# Formation energy, volume per atom and net spin moment per atom for a set of crystals of three elements

With PBE in VASP, the formation energy, volume per atom and net spin moment per atom were calculated for 10 crystals of three elements. The table collects the results. No calculation is needed for the mean atomic mass, which follows from the formula alone.

| crystal | structure | formation energy (eV/atom) | volume per atom (Å³) | net moment per atom (μB) | mean atomic mass (u) |
|---|---|---|---|---|---|
| MnCrO3 | R-3 | -1.77 | 9.92 | 0.200 | 31 |
| Cr2SiP4 | Pnma | -0.25 | 13.30 | 0.000 | 37 |
| V2Zn3Be | P6_3/mmc | 0.02 | 12.91 | 0.000 | 51 |
| TiBiO3 | cubic perovskite | -1.98 | 12.48 | 0.026 | 61 |
| KIn2Ni4 | I4/mcm | 0.02 | 18.10 | 0.000 | 72 |
| CaCo2Si3 | P6/mmm | -0.46 | 14.09 | 0.000 | 40 |
| ZnCo3F8 | P2/m | -1.87 | 12.04 | 0.750 | 33 |
| TaCrO4 | Cmcm | -2.34 | 13.01 | 0.500 | 49 |
| Zr2TiAl | Heusler | -0.16 | 19.98 | 0.483 | 64 |
| Cr2IrC2 | Immm | 0.20 | 10.08 | 0.000 | 64 |

A larger net spin moment per atom usually comes with a lower formation energy in this table, with some exceptions. For Zr2TiAl and TiBiO3 the tendency is reversed: net spin moment per atom 0.483 μB against 0.026 μB, formation energy -0.16 eV/atom against -1.98 eV/atom, so Zr2TiAl has the larger net spin moment per atom but the higher formation energy.